In this section we turn to 6 crystals that contain silicon, whose net spin moment per atom and mean nearest-neighbour distance were calculated with WC using Quantum ESPRESSO 7.5 and are set out in the table below. Of the quantities in the table, only the mean atomic mass is not a calculated result, being given by the formula of each crystal.

| crystal | net moment per atom (μB) | mean atomic mass (u) | mean nearest-neighbour distance (Å) |
|---|---|---|---|
| CoSi (CsCl type) | 0.2 | 44 | 2.3879 |
| MnCoRuSi (F-43m) | 1.0 | 61 | 2.4851 |
| FeCoRuSi (F-43m) | 1.1 | 61 | 2.4802 |
| CoMoSi (half-Heusler) | 0.2 | 61 | 2.3839 |
| HfCoSi (half-Heusler) | 0.1 | 89 | 2.4858 |
| VPtSi (half-Heusler) | 0.3 | 91 | 2.4977 |

Of the crystals listed, VPtSi has the largest mean nearest-neighbour distance, 2.4977 Å, and CoMoSi the smallest, at 2.3839 Å. A tendency can be seen between the two properties, in that a higher mean atomic mass usually comes with a larger mean nearest-neighbour distance. A departure from this tendency is seen for CoMoSi and CoSi. Of the two, CoMoSi has the higher mean atomic mass, 61 u compared with 44 u, whereas its mean nearest-neighbour distance, 2.3839 Å, is smaller than the 2.3879 Å of CoSi.